# Results for films with (11-20) faces: minimum direct gap, electron affinity and ionisation energy

In this round I calculated minimum direct gap, electron affinity and ionisation energy for 19 films with (11-20) faces using GPAW 26.7.0 with PBE, and I list the values here. The crystal structures used here had already been relaxed with r2SCAN before I ran these calculations.

```json
[
  {"crystal": "Al2GaAs3(11-20)", "crystal structure": "P3m1", "film": "6.0 Å", "minimum direct gap (eV)": 0.534, "electron affinity (eV)": 4.79, "ionisation energy (eV)": 5.17},
  {"crystal": "ZnCdSe2(11-20)", "crystal structure": "P3m1", "film": "12.4 Å", "minimum direct gap (eV)": 1.487, "electron affinity (eV)": 4.20, "ionisation energy (eV)": 5.68},
  {"crystal": "AlGaBAs3(11-20)", "crystal structure": "P3m1", "film": "7.7 Å", "minimum direct gap (eV)": 1.012, "electron affinity (eV)": 4.13, "ionisation energy (eV)": 4.98},
  {"crystal": "Cd2PI(11-20)", "crystal structure": "P3m1", "film": "8.7 Å", "minimum direct gap (eV)": 1.341, "electron affinity (eV)": 3.89, "ionisation energy (eV)": 5.23},
  {"crystal": "CsSbF6(11-20)", "crystal structure": "R-3", "film": "7.6 Å", "minimum direct gap (eV)": 5.674, "electron affinity (eV)": 3.83, "ionisation energy (eV)": 9.46},
  {"crystal": "InP(11-20)", "crystal structure": "wurtzite", "film": "8.4 Å", "minimum direct gap (eV)": 1.590, "electron affinity (eV)": 3.75, "ionisation energy (eV)": 5.32},
  {"crystal": "Al2InAs3(11-20)", "crystal structure": "P3m1", "film": "4.1 Å", "minimum direct gap (eV)": 1.970, "electron affinity (eV)": 3.61, "ionisation energy (eV)": 5.49},
  {"crystal": "KSn2AsBr2(11-20)", "crystal structure": "P-6m2", "film": "8.3 Å", "minimum direct gap (eV)": 0.681, "electron affinity (eV)": 3.50, "ionisation energy (eV)": 4.13},
  {"crystal": "SiGe(11-20)", "crystal structure": "P-6m2", "film": "11.7 Å, H-capped", "minimum direct gap (eV)": 1.522, "electron affinity (eV)": 3.42, "ionisation energy (eV)": 4.46},
  {"crystal": "In2SbP(11-20)", "crystal structure": "P3m1", "film": "4.4 Å", "minimum direct gap (eV)": 1.703, "electron affinity (eV)": 3.40, "ionisation energy (eV)": 5.08},
  {"crystal": "Mg2PCl(11-20)", "crystal structure": "P-6m2", "film": "13.4 Å", "minimum direct gap (eV)": 1.549, "electron affinity (eV)": 3.39, "ionisation energy (eV)": 4.91},
  {"crystal": "MgTe(11-20)", "crystal structure": "wurtzite", "film": "6.9 Å", "minimum direct gap (eV)": 2.708, "electron affinity (eV)": 3.15, "ionisation energy (eV)": 5.82},
  {"crystal": "SiGe3(11-20)", "crystal structure": "R3m", "film": "7.9 Å, H-capped", "minimum direct gap (eV)": 1.293, "electron affinity (eV)": 3.08, "ionisation energy (eV)": 4.37},
  {"crystal": "Na2PdC2(11-20)", "crystal structure": "P-3m1", "film": "8.9 Å", "minimum direct gap (eV)": 0.713, "electron affinity (eV)": 3.02, "ionisation energy (eV)": 3.73},
  {"crystal": "HfSiC2(11-20)", "crystal structure": "R3m", "film": "9.8 Å", "minimum direct gap (eV)": 0.922, "electron affinity (eV)": 2.92, "ionisation energy (eV)": 3.72},
  {"crystal": "Si3Ge(11-20)", "crystal structure": "R3m", "film": "3.9 Å, H-capped", "minimum direct gap (eV)": 2.133, "electron affinity (eV)": 2.90, "ionisation energy (eV)": 5.03},
  {"crystal": "ZnCdTe2(11-20)", "crystal structure": "P3m1", "film": "4.4 Å", "minimum direct gap (eV)": 2.676, "electron affinity (eV)": 2.86, "ionisation energy (eV)": 5.54},
  {"crystal": "NaYS2(11-20)", "crystal structure": "R-3m", "film": "9.8 Å", "minimum direct gap (eV)": 1.873, "electron affinity (eV)": 2.84, "ionisation energy (eV)": 4.71},
  {"crystal": "Ba2PCl(11-20)", "crystal structure": "R-3m", "film": "9.2 Å", "minimum direct gap (eV)": 1.216, "electron affinity (eV)": 1.80, "ionisation energy (eV)": 2.98}
]
```

Among these results, Ba2PCl(11-20) has the lowest ionisation energy (2.98 eV) and CsSbF6(11-20) the highest ionisation energy (9.46 eV). Broadly, a crystal with a higher ionisation energy also has a larger minimum direct gap in these results.

The trend does not hold for ZnCdSe2(11-20) and Si3Ge(11-20). Although the ionisation energy of ZnCdSe2(11-20) is higher (5.68 eV compared with 5.03 eV), its minimum direct gap of 1.487 eV is smaller than the 2.133 eV of Si3Ge(11-20). Another exception comes from Al2GaAs3(11-20) and SiGe(11-20). Although Al2GaAs3(11-20) has the higher ionisation energy of the two (5.17 eV versus 4.46 eV), its minimum direct gap (0.534 eV) is smaller than that of SiGe(11-20) (1.522 eV).